This table gives calculated values of the maximum shift of a host atom, outward shift of the neighbours and defect formation energy for 10 antimony vacancies, with every calculation done in SevenNet at the SevenNet-l3i5+D3(BJ) level.

| crystal | crystal structure | defect | max. shift of a host atom (Å) | mean outward shift of neighbours (Å) | defect formation energy (eV) |
|---|---|---|---|---|---|
| BiSbTe2 | P3m1 | Sb vacancy (site 3 of 3), cell of 35 atoms | 0.148 | 0.13 | 1.320 |
| BiSbTe2Se | Cm | Sb vacancy (next to 4 Se and 2 Te), cell of 29 atoms | 0.368 | 0.11 | 1.161 |
| Bi3Sb3Te4Se2 | P3m1 | Sb vacancy (site 1 of 3), cell of 35 atoms | 0.216 | 0.10 | 0.860 |
| Sb4Se3S3 | P2_1/m | Sb vacancy (next to 3 S and 3 Se), cell of 39 atoms | 0.215 | 0.03 | 1.696 |
| BiSb3Te4Se2 | R3m | Sb vacancy (site 3 of 3), cell of 29 atoms | 0.171 | −0.04 | 1.213 |
| Sb2Te2Se | P-1 | Sb vacancy (next to 2 Se and 4 Te), cell of 29 atoms | 0.306 | −0.04 | 0.992 |
| Sb4Te3Se3 | C2/m | Sb vacancy (next to 2 Se and 4 Te), cell of 29 atoms | 0.246 | −0.06 | 0.955 |
| Al3SbAsP | Cm | Sb vacancy, cell of 35 atoms | 0.651 | −0.35 | 2.733 |
| AlGaSbP | Cm | Sb vacancy, −1.5% biaxial strain in the (10-10) plane, cell of 35 atoms | 0.662 | −0.43 | 1.603 |
| Al2SbAs | P3m1 | Sb vacancy, cell of 35 atoms | 0.697 | −0.47 | 2.291 |

The maximum shift of a host atom and the outward shift of the neighbours appear to be inversely linked, since a larger maximum shift of a host atom generally comes with a smaller outward shift of the neighbours in this set. One exception can be seen when comparing the Sb vacancy in BiSbTe2Se with the Sb vacancy in BiSb3Te4Se2. Although the Sb vacancy in BiSbTe2Se has the larger maximum shift of a host atom (0.368 Å against 0.171 Å), its outward shift of the neighbours of 0.11 Å is larger than that of the Sb vacancy in BiSb3Te4Se2, which is −0.04 Å. The mean maximum shift of a host atom of the other crystals is 0.239 Å, while the 3 that contain aluminium reach a mean of 0.670 Å.

Only neutral defects are considered, and their energies are relative to the pure elements with which atoms are exchanged.